Calculated outward shift of the neighbours and maximum shift of a host atom for point defects in crystals that contain scandium

Outward shift of the neighbours and maximum shift of a host atom of 7 point defects in crystals that contain scandium, from MACE-MPA-0 calculations in MACE 0.3.16.

```
crystal,crystal structure,defect,mean outward shift of neighbours (Å),max. shift of a host atom (Å)
Y2Sc2InN5,R3m,"Sc-on-Y antisite (site 2 of 2), cell of 30 atoms",-0.072,0.074
Sc2GaIn2N5,R3m,"N vacancy (site 3 of 5), cell of 29 atoms",0.018,0.127
ScNi2,cubic Laves,"Sc-on-Ni antisite, cell of 24 atoms",0.031,0.132
YScAlGaN4,Pm,"N vacancy (next to 2 Ga, 1 Sc and 1 Y), cell of 31 atoms",0.045,0.216
ScN,rock salt,"N vacancy, cell of 31 atoms",0.111,0.111
YSc5N6,P-3m1,"N vacancy (site 3 of 3), cell of 35 atoms",0.144,0.146
Sc2GaInN4,P3m1,"Sc vacancy (site 2 of 2), cell of 31 atoms",0.289,0.878
```

Where maximum shift of a host atom is larger, outward shift of the neighbours is mostly larger as well. For the Sc-on-Ni antisite in ScNi2 the maximum shift of a host atom is larger than for the N vacancy in ScN (0.132 Å, 0.111 Å), but the outward shift of the neighbours is smaller (0.031 Å, 0.111 Å).